Listed: 12 films with (100) faces that contain nitrogen, with their mean nearest-neighbour distance and surface energy from PBEsol calculations in Quantum ESPRESSO.

```
crystal	crystal structure	film	mean nearest-neighbour distance (Å)	surface energy (J/m²)
TaWN2(100)	Pmn2_1	6.1 Å	2.03	1.18
La3Ni2B2N3(100)	I4/mmm	7.4 Å	1.95	1.60
Nb4N3(100)	I4/mmm	10.9 Å	2.11	1.85
Al4N3F3(100)	C2	16.2 Å	1.86	1.86
Ti5C2N3(100)	C2/m	10.1 Å	2.01	2.15
Ti2Mo2CN(100)	I-4m2	8.4 Å	2.01	2.18
ScInN2(100)	C2/m	4.8 Å	2.10	2.24
WMo3N2(100)	Imm2	8.4 Å	2.06	2.33
ZrHfN2(100)	Pmmn	7.9 Å	2.15	2.82
Sc3In2N5(100)	C2/m	18.6 Å	2.16	2.92
ZrHfTi4N6(100)	C2/m	9.2 Å	2.08	2.97
Sc5InN6(100)	C2/m	4.8 Å	2.20	3.16
```

The mean nearest-neighbour distance is largest for Sc5InN6(100) (2.20 Å) and smallest for Al4N3F3(100) (1.86 Å). Mean nearest-neighbour distance and surface energy mostly rise together: a larger mean nearest-neighbour distance usually means a higher surface energy.

TaWN2(100) and Al4N3F3(100) go against this. TaWN2(100) has the larger mean nearest-neighbour distance (2.03 Å against 1.86 Å), yet its surface energy is lower: 1.18 J/m² against 1.86 J/m². The tendency fails for Nb4N3(100) and Ti2Mo2CN(100) too: with 2.11 Å against 2.01 Å, Nb4N3(100) has the larger mean nearest-neighbour distance, but with 1.85 J/m² against 2.18 J/m², its surface energy is lower than that of Ti2Mo2CN(100).